Transverse speed of sound, Young's modulus and lattice parameter c across a set of crystals of space group P2_1

Below are transverse speed of sound, Young's modulus and lattice parameter c for 8 crystals of space group P2_1. Every value is a calculated result. The calculations used PBEsol and were run in VASP.

```
crystal     transverse speed of sound (km/s)  Young's modulus (GPa)  c (Å)
AlNO4                                  2.970                  59.81  4.503
FePdAs2Se2                             3.292                 209.57  5.860
YTaO4                                  3.338                 224.39  5.338
HfNbNO3                                3.651                 289.19  5.252
ScTaO4                                 3.663                 256.55  5.202
YNbO4                                  3.708                 202.52  5.333
ZrNbNO3                                4.126                 269.27  5.276
SiGeN2O                                4.475                 177.64  5.389
```

In this table, the Young's modulus and the transverse speed of sound show no clear relation. The Young's modulus is highest for HfNbNO3 (289.19 GPa) and lowest for AlNO4 (59.81 GPa). The mean Young's modulus is 253.66 GPa for the 3 crystals that contain niobium and 185.59 GPa for all others.